Crystals that contain tellurium compared by band gap and density

The table lists the band gap and density of 18 crystals that contain tellurium, all calculated with PBE in SIESTA 5.4.2. Measured volumes are usually slightly smaller than those from PBE, so the densities here are likely slightly too low. These results say nothing about whether every crystal here can be made. Some of them exist only on paper.

```
crystal	structure	band gap (eV)	density (g/cm³)
Mg4Te3Se	I-42m	2.26	3.52
CaTe	rock salt	1.75	4.25
MgTe	P6_422	1.53	4.07
Zn4Te3S	P-43m	1.19	5.25
K2YTe2F	Cmmm	0.90	3.82
Cd4Te3Se	Pm	0.53	5.55
Zn4Te2SeS	R3m	0.51	5.15
Cd5TeSe3S	Imm2	0.50	5.35
Pb8TeSe6S	P2/m	0.50	7.70
Cd4Te3S	Pm	0.43	5.44
Zn2TeS	R3m	0.40	4.93
ZnCd4TeSe4	R3m	0.00	5.25
Co3NiTe4	P2/m	0.00	8.43
ZnCd7Te4S4	R3m	0.00	5.22
GaTe	CsCl type	0.00	6.21
BeTe	NiAs type	0.00	5.75
Cd2TeSe	R-3m	0.00	6.82
Sn3TeSeS	Cm	0.00	5.48
```

Of all entries, Co3NiTe4 has the highest density, 8.43 g/cm³, and Mg4Te3Se the lowest, 3.52 g/cm³. The density and the band gap tend to move in opposite directions. Where the density is higher, the band gap is mostly smaller.

An exception appears between Pb8TeSe6S (density 7.70 g/cm³, band gap 0.50 eV) and ZnCd4TeSe4 (density 5.25 g/cm³, band gap 0.00 eV). The density is higher for Pb8TeSe6S, but its band gap is larger. The density barely separates Zn4Te3S (5.25 g/cm³) from ZnCd7Te4S4 (5.22 g/cm³), while the band gap does: 1.19 eV against 0.00 eV.